### Aluminium vacancies: defect formation energy, outward shift of the neighbours and maximum shift of a host atom

The table contains 11 aluminium vacancies together with their defect formation energy, outward shift of the neighbours and maximum shift of a host atom, which were calculated with PET-OMat-S in UPET 0.3.1.

```
crystal     crystal structure                                        defect  defect formation energy (eV)  mean outward shift of neighbours (Å)  max. shift of a host atom (Å)
Ca2Al3As3                P4mm   Al vacancy (10-fold site), cell of 31 atoms                         0.043                                 0.126                            0.8
ThAl4C4                  I4/m                  Al vacancy, cell of 26 atoms                         5.436                                 0.120                            0.3
Al6AsP5                    Pm    Al vacancy (site 2 of 6), cell of 23 atoms                         4.925                                 0.013                            0.1
TiNbAl2Ru4               R-3m                  Al vacancy, cell of 31 atoms                         4.825                                −0.009                            0.0
Al3Cu                   P-3m1  Al vacancy (next to 12 Al), cell of 35 atoms                         0.410                                −0.033                            0.0
AlRu3                   Fm-3m                  Al vacancy, cell of 31 atoms                         2.958                                −0.037                            0.0
Al3GaP4                  Amm2    Al vacancy (site 2 of 2), cell of 31 atoms                         5.092                                −0.045                            0.1
SrAl4                  I4/mmm    Al vacancy (4-fold site), cell of 44 atoms                         1.021                                −0.098                            0.1
ZrAl2                P6_3/mmc    Al vacancy (site 2 of 2), cell of 35 atoms                         1.774                                −0.150                            0.2
Al4InSb5                  R3m    Al vacancy (site 3 of 4), cell of 29 atoms                         2.428                                −0.175                            0.3
Al3Ga2Sb4P                R3m   Al vacancy (next to 4 Sb), cell of 29 atoms                         2.041                                −0.314                            0.4
```

At the top end, the defect formation energy of the Al vacancy in ThAl4C4 was 5.436 eV. At the bottom end was the Al vacancy in Ca2Al3As3, with a defect formation energy of 0.043 eV. No clear relation between maximum shift of a host atom and defect formation energy could be seen in this table. The defect energies were for neutral defects, with atoms exchanged with the pure elements.